Calculated density, volume per atom and band gap for crystals that contain oxygen

Listed are 10 crystals that contain oxygen with their density, volume per atom and band gap, all calculated with BEEF-vdW as implemented in VASP 6.6.1.

| crystal | structure | density (g/cm³) | volume per atom (Å³) | band gap (eV) |
|---|---|---|---|---|
| HfTiO | P2/m | 9.553 | 14.0 | 0.0 |
| CdO | rock salt | 7.658 | 13.9 | 0.0 |
| BaSrO4 | Cmmm | 4.944 | 16.2 | 3.0 |
| BaNaZr2O6 | P4/mmm | 4.874 | 14.9 | 0.0 |
| TaNbGa2O8 | Cm | 5.792 | 12.9 | 3.7 |
| HfO2 | Pca2_1 | 10.277 | 11.3 | 4.4 |
| LiO | P6_3/mmc | 2.299 | 8.3 | 2.1 |
| VInO4 | P2/c | 5.513 | 11.5 | 1.6 |
| KTaO3 | R-3 | 5.585 | 15.9 | 4.5 |
| ZrO2 | P4_2/nmc | 5.827 | 11.7 | 4.1 |

In this set, band gaps and densities vary without any clear connection.